Below are mean nearest-neighbour distance and Debye temperature for 9 crystals of space group P2_1/c. All numbers come from MACE-MPA-0 calculations run in MACE 0.3.16.

```json
[
  {"crystal": "Sn2Sb2O7", "mean nearest-neighbour distance (Å)": 1.973, "elastic Debye temperature (K)": 211},
  {"crystal": "BaPO3", "mean nearest-neighbour distance (Å)": 1.791, "elastic Debye temperature (K)": 253},
  {"crystal": "FeTeS", "mean nearest-neighbour distance (Å)": 2.368, "elastic Debye temperature (K)": 366},
  {"crystal": "HfTaO4", "mean nearest-neighbour distance (Å)": 2.049, "elastic Debye temperature (K)": 373},
  {"crystal": "HfO2", "mean nearest-neighbour distance (Å)": 2.080, "elastic Debye temperature (K)": 446},
  {"crystal": "HfNbO4", "mean nearest-neighbour distance (Å)": 2.073, "elastic Debye temperature (K)": 451},
  {"crystal": "TiWO4", "mean nearest-neighbour distance (Å)": 1.974, "elastic Debye temperature (K)": 469},
  {"crystal": "HfVO4", "mean nearest-neighbour distance (Å)": 1.967, "elastic Debye temperature (K)": 543},
  {"crystal": "Cd2SiGeO6", "mean nearest-neighbour distance (Å)": 1.929, "elastic Debye temperature (K)": 594}
]
```

Between Sn2Sb2O7 (211 K) and Cd2SiGeO6 (594 K) lies the whole spread of Debye temperature in this table. The mean nearest-neighbour distance and the Debye temperature do not follow each other in any clear way here.

In HfVO4 543 K, HfNbO4 451 K, HfTaO4 373 K, only one element changes, moving down its group, and each step lowers the Debye temperature. Sn2Sb2O7 and HfVO4 have nearly the same mean nearest-neighbour distance (1.973 Å and 1.967 Å) but clearly different Debye temperatures: 211 K and 543 K.